### Defect formation energy, density of states near the Fermi level and outward shift of the neighbours of point defects in crystals that contain barium

The table below lists the defect formation energy, density of states near the Fermi level and outward shift of the neighbours of 13 point defects in crystals that contain barium, which I calculated with r2SCAN in VASP 6.6.1.

\begin{tabular}{lrrrrr}
\hline
crystal & crystal structure & defect & defect formation energy (eV) & DOS within 0.4 eV of the Fermi level (states/eV per atom) & mean outward shift of neighbours (Å) \\
\hline
BaAlGe & P-6m2 & Al vacancy, cell of 23 atoms & 1.14 & 0.491 & -0.075 \\
BaCoO3 & P6\_3/mmc & O vacancy, cell of 29 atoms & 2.14 & 0.294 & 0.107 \\
BaPtSi3 & I4mm & Pt vacancy, cell of 24 atoms & 3.38 & 0.309 & 0.225 \\
Ba3HfNb2O9 & P4/mmm & O vacancy (site 4 of 4), cell of 29 atoms & 7.11 & 0.322 & 0.026 \\
Ba3N & P6\_3/mcm & N vacancy, cell of 23 atoms & 0.56 & 0.964 & 0.240 \\
BaHg & CsCl type & Hg vacancy, cell of 31 atoms & 1.29 & 0.798 & 0.036 \\
BaAl9Fe2 & P6/mmm & Al vacancy (10-fold site), cell of 23 atoms & 2.12 & 0.511 & 0.017 \\
BaRu2As2 & I4/mmm & Ru-on-As antisite, cell of 25 atoms & 4.71 & 0.681 & -0.203 \\
Ba3ZnRu2O9 & P-3m1 & Ru vacancy, cell of 29 atoms & 6.74 & 0.643 & 0.194 \\
Ba2LaTaCu2O8 & P4/mmm & O vacancy (next to 2 Ta), cell of 27 atoms & 5.51 & 0.141 & 0.099 \\
BaMg2 & P6\_3/mmc & Mg vacancy (12-fold site), cell of 35 atoms & 0.68 & 0.779 & 0.023 \\
Ba2TiNbO6 & P4/mmm & O vacancy (next to 2 Ti), cell of 29 atoms & 6.54 & 0.323 & 0.131 \\
Ba3Sc2HfO9 & P-3m1 & Hf-on-Sc antisite, cell of 30 atoms & -3.43 & 0.705 & -0.028 \\
\hline
\end{tabular}

Within this table, the defect formation energy does not follow the outward shift of the neighbours in either direction. The outward shift of the neighbours ranges from -0.203 Å for the Ru-on-As antisite in BaRu2As2 to 0.240 Å for the N vacancy in Ba3N.

For the defects, which are neutral, the energies assume exchange of atoms with the pure elements.